### The mean nearest-neighbour distance, Debye temperature and longitudinal speed of sound of crystals of space group Cm that contain germanium as calculated

Using UPET with PET-MAD-S 1.6, the mean nearest-neighbour distance, Debye temperature and longitudinal speed of sound were calculated for 17 crystals of space group Cm that contain germanium, and the table below presents them side by side.

```
crystal      mean nearest-neighbour distance (Å)  elastic Debye temperature (K)  longitudinal speed of sound (km/s)
Cu4GeSnTe6                                2.5873                            205                               3.624
Ge2Sn3C                                   2.3833                            271                               4.280
SiGe3Sn2                                  2.4961                            273                               4.364
Li4GeCS6                                  2.0858                            284                               4.485
Li4La4SiGe5                               2.7414                            318                               4.512
Si7GeSn4                                  2.4482                            335                               5.223
Li4La4Si5Ge                               2.7150                            359                               5.082
Si4Ge5Sn2C                                2.3105                            363                               5.350
Zr4SiGe7                                  2.6675                            402                               5.380
Si7Ge2Sn3C2                               2.1771                            415                               5.875
Si12Ge3Sn                                 2.3758                            463                               6.675
SiGe4C7                                   1.7451                            524                               6.615
Si9Ge                                     2.3587                            547                               7.725
Si11Ge                                    2.3581                            555                               7.821
Si8GeC3                                   1.9476                            582                               7.666
VWSi3Ge                                   2.5719                            599                               6.884
HfSi3Ge2N8                                1.8674                            817                               8.770
```

- The Debye temperature ranges from 205 K for Cu4GeSnTe6 up to 817 K for HfSi3Ge2N8, so these two crystals mark the lowest and the highest Debye temperature in the table.
- If we order the crystals by longitudinal speed of sound, we see that those with a higher longitudinal speed of sound mostly also have a higher Debye temperature, though not in every case.
- Si9Ge and VWSi3Ge run against this tendency. Si9Ge has the higher longitudinal speed of sound (7.725 km/s against 6.884 km/s), while its Debye temperature of 547 K is lower than the 599 K of VWSi3Ge.
- The 14 crystals that contain silicon have a mean Debye temperature of 468 K, compared with 253 K for the remaining ones.